## Computed surface energy and mean nearest-neighbour distance for films that contain nickel

For 10 films that contain nickel, the surface energy and mean nearest-neighbour distance were calculated with PBEsol using the unnamed plane-wave code, and the results are given in the table.

```
crystal         crystal structure    film  surface energy (J/m²)  mean nearest-neighbour distance (Å)
LaNiBi(110)          half-Heusler  11.7 Å                  1.033                                2.696
NiPtGe2(010)               P2_1/c   8.9 Å                  1.309                                2.395
NiSi2(110)               fluorite   7.6 Å                  1.339                                2.309
TiNiSi4(11-20)               R-3m   3.6 Å                  1.646                                2.298
NiPdSiGe(010)              Pmc2_1  17.8 Å                  1.854                                2.349
NbAl5Ni2(100)              I4/mmm   5.9 Å                  1.924                                2.462
NiPdSi2(010)               Pmn2_1   5.4 Å                  1.945                                2.328
Ti2InNi2(100)            P4_2/mnm   3.4 Å                  2.131                                2.413
TiNiSi(100)                  Pnma   6.1 Å                  2.899                                2.331
Ta2Ni3(100)                P4/nmm   4.7 Å                  3.220                                2.489
```

The surface energy is highest for Ta2Ni3(100) (3.220 J/m²) and lowest for LaNiBi(110) (1.033 J/m²). When the crystals are compared by mean nearest-neighbour distance, no consistent pattern in the surface energy emerges. A similar mean nearest-neighbour distance does not imply a similar surface energy, as shown by NiPdSi2(010) (2.328 Å, 1.945 J/m²) and TiNiSi(100) (2.331 Å, 2.899 J/m²).